### Calculated density and mean nearest-neighbour distance of crystals that contain hafnium

Calculated values of density and mean nearest-neighbour distance for 9 crystals that contain hafnium are collected in the table. The calculations used PBEsol in GPAW 26.7.0. The mean atomic mass needs no calculation of the crystal, since the formula fixes it.

\begin{tabular}{lrrr}
\hline
crystal & mean atomic mass (u) & density (g/cm³) & mean nearest-neighbour distance (Å) \\
\hline
HfTiZn2Cd2Pd2 (Pmm2) & 99.3 & 9.949 & 2.73 \\
HfV2 (cubic Laves) & 93.5 & 9.830 & 2.71 \\
Zr2HfPb3Se9 (P3m1) & 112.9 & 6.459 & 2.66 \\
HfAlCoRh (P4mm) & 91.8 & 10.626 & 2.62 \\
HfSi (Pnma) & 103.3 & 10.223 & 2.57 \\
HfTi2NiSi4 (Pm) & 55.7 & 6.234 & 2.42 \\
Zr5HfC6 (C2/m) & 58.9 & 7.752 & 2.32 \\
Sr3Sc2HfO9 (P-3m1) & 45.0 & 5.439 & 2.21 \\
Hf2TiN3 (Immm) & 74.5 & 11.409 & 2.20 \\
\hline
\end{tabular}

As a rule, a higher mean atomic mass goes with a larger mean nearest-neighbour distance in this table. Zr2HfPb3Se9 runs against this: its mean atomic mass is higher than that of HfTiZn2Cd2Pd2 (112.9 u against 99.3 u), yet its mean nearest-neighbour distance, 2.66 Å, is smaller than the 2.73 Å of HfTiZn2Cd2Pd2. With 2.73 Å, HfTiZn2Cd2Pd2 has the largest mean nearest-neighbour distance in the table, while Hf2TiN3 has the smallest, 2.20 Å.